Here are calculated maximum atomic spin moment and effective hole mass for 6 crystals that contain fluorine. The calculations were done with PBEsol in GPAW.

```
crystal     structure  max. spin moment of an atom (μB)  hole mass (mₑ)
CsRbMnHgF6      F-43m                             2.774             0.5
KNaMnF4          I4mm                             4.438             1.2
KMnTlF4          I4mm                             4.433             1.2
CsKMnF4          I4mm                             4.443             1.2
Mn3ZnF8         P-42m                             4.466             3.5
MgNiF4           Cmmm                             1.709             7.9
```

Between effective hole mass and maximum atomic spin moment there is no clear pattern in this table. Averaged over the 3 crystals that contain potassium, the maximum atomic spin moment is 4.438 μB, against 2.983 μB for the rest.